Computed values for crystals of space group P2/m: mean nearest-neighbour distance and density

Calculations with PET-OMAD-S, performed in UPET 0.3.1, provide the mean nearest-neighbour distance and density of 8 crystals of space group P2/m, which are shown in the table. While the other quantities were calculated, the mean atomic mass is obtained simply from the formula.

```
crystal    mean nearest-neighbour distance (Å)  density (g/cm³)  mean atomic mass (u)
Ta2Pd5Ir5                                 2.71             17.5                   155
ScAl2InN4                                 2.11              5.6                    34
Sc3AlN4                                   2.16              4.3                    27
Cu3PtSn4                                  2.61              9.5                   108
NbRe3                                     2.68             17.7                   163
Al7Pt4Ir                                  2.48              9.5                    97
Hf3CN2                                    2.25             13.7                    96
Al3InAs4                                  2.62              5.3                    62
```

In general, the density is higher where the mean atomic mass is higher, with some exceptions. Not every pair follows this rule. With 108 u against 96 u, Cu3PtSn4 has a higher mean atomic mass than Hf3CN2, but its density is lower: 9.5 g/cm³ compared with 13.7 g/cm³. Density depends on both atomic mass and volume per atom. For Cu3PtSn4, the volume per atom of 18.775 Å³, compared with 11.650 Å³ for Hf3CN2, more than offsets its heavier atoms, so Cu3PtSn4 is the less dense crystal.